# Table of volume per atom and formation energy for crystals that contain molybdenum

Listed below are the volume per atom and formation energy of 13 crystals that contain molybdenum. All values were calculated with MACE-MPA-0+D3(BJ) using MACE 0.3.16.

| crystal | volume per atom (Å³) | formation energy (eV/atom) |
|---|---|---|
| W2MoSi6 (C222) | 13.104 | −0.494 |
| WMoS4 (Cm) | 17.610 | −0.976 |
| WMo3S8 (Imm2) | 17.864 | −0.982 |
| MoSeS (Cm) | 18.872 | −0.844 |
| Mo4Se7S (R3m) | 19.807 | −0.735 |
| WMo3Se6S2 (Cm) | 19.873 | −0.743 |
| Mo4Te2SeS5 (Cm) | 19.970 | −0.737 |
| NaMo3Se3 (P6_3/m) | 20.020 | −0.623 |
| WMoSe4 (Pmmn) | 20.621 | −0.650 |
| W3MoSe8 (Pmm2) | 20.668 | −0.626 |
| WMoTeSe3 (C2/m) | 21.599 | −0.529 |
| MoTeSe (P-3m1) | 22.471 | −0.458 |
| Mo4Te6SeS (Pm) | 23.201 | −0.385 |

Where the formation energy is higher, the volume per atom is usually larger too. W2MoSi6 does not follow this tendency. Compared with Mo4Te2SeS5, it has the higher formation energy (−0.494 eV/atom against −0.737 eV/atom), but the smaller volume per atom (13.104 Å³ against 19.970 Å³). Crystals that contain tellurium, 4 in number, have a mean formation energy of −0.527 eV/atom. For the others the mean is −0.741 eV/atom.